Crystals of space group Pm-3m and their transverse speed of sound, shear modulus and longitudinal speed of sound

The following table gathers calculated transverse speed of sound, shear modulus and longitudinal speed of sound for 14 crystals of space group Pm-3m. The calculations were performed in UPET 0.3.1 at the PET-OMAD-S level. It should be borne in mind that the mean atomic mass follows from the formula rather than from the calculations.

| crystal | transverse speed of sound (km/s) | mean atomic mass (u) | shear modulus (GPa) | longitudinal speed of sound (km/s) |
|---|---|---|---|---|
| Mg4SeO3 | 4.52 | 28 | 75.49 | 7.53 |
| Cs3KF4 | 1.65 | 64 | 11.73 | 3.06 |
| Y3TiN4 | 4.87 | 46 | 139.64 | 7.78 |
| Cs3RbF4 | 1.60 | 70 | 11.72 | 2.95 |
| Sr3CaO4 | 3.59 | 46 | 61.25 | 6.09 |
| Ba4Te3Se | 1.80 | 126 | 16.79 | 3.24 |
| Ti3AlB | 4.66 | 36 | 85.92 | 7.85 |
| Hf4C3N | 3.61 | 96 | 172.07 | 5.97 |
| Ca4SeO3 | 4.08 | 36 | 58.06 | 6.73 |
| KAg3Cl4 | 1.49 | 63 | 10.52 | 3.46 |
| Sn4SbAs3 | 2.00 | 103 | 27.78 | 3.83 |
| Cs3RbBr4 | 1.26 | 100 | 5.87 | 2.34 |
| SnPb3Te4 | 1.63 | 156 | 20.96 | 3.02 |
| Zr4CN3 | 4.42 | 52 | 141.33 | 7.62 |

There is a general tendency for the transverse speed of sound to be higher in those crystals whose shear modulus is higher. Compare Hf4C3N with Mg4SeO3. With 172.07 GPa against 75.49 GPa, Hf4C3N has a higher shear modulus, yet its transverse speed of sound of 3.61 km/s is lower than the 4.52 km/s of Mg4SeO3. A similar departure is seen for Zr4CN3 relative to Ti3AlB: with a shear modulus of 141.33 GPa against 85.92 GPa, Zr4CN3 has the higher value, and yet its transverse speed of sound is lower, 4.42 km/s compared with 4.66 km/s for Ti3AlB. For the other crystals the mean shear modulus is 35.10 GPa, while for the 3 that contain nitrogen it is 151.01 GPa. The shear modulus ranges from 5.87 GPa for Cs3RbBr4 to 172.07 GPa for Hf4C3N.